Computed Poisson's ratio and volume per atom across crystals of three elements

For 15 crystals of three elements, the Poisson's ratio and volume per atom were calculated with MACE-MPA-0 using MACE, and the table gives the results.

```
crystal    structure  Poisson's ratio  volume per atom (Å³)
V2MnSi       Heusler             0.44                  12.0
MnFeMo2       P4/mmm             0.37                  13.4
Ba3GaO5       I4/mcm             0.35                  18.1
Ta3V2N5         Amm2             0.32                  10.1
Fe4Ni4Ir      I4/mmm             0.32                  11.9
Cs2BrCl       P4/mmm             0.31                  39.6
Cs3CuGe4        Pmmn             0.30                  36.5
HfCu2Se3        C2/m             0.29                  21.6
Zr5Bi3Sb    P6_3/mcm             0.29                  23.4
Na3Li5Se4      P-43m             0.28                  21.7
NaV2S4          P2/m             0.27                  19.1
ThLaZn4         Pmma             0.27                  22.1
CrBe2Co      Heusler             0.27                   9.5
ZrSnSe4         Imma             0.26                  28.2
Ca2RuH6        Fm-3m             0.20                  10.5
```

In this table, the Poisson's ratio and the volume per atom show no clear relation. Of all entries, V2MnSi reaches the highest Poisson's ratio (0.44) and Ca2RuH6 the lowest (0.20). Averaged over the 3 crystals that contain vanadium, the Poisson's ratio is 0.34, against 0.29 for the rest.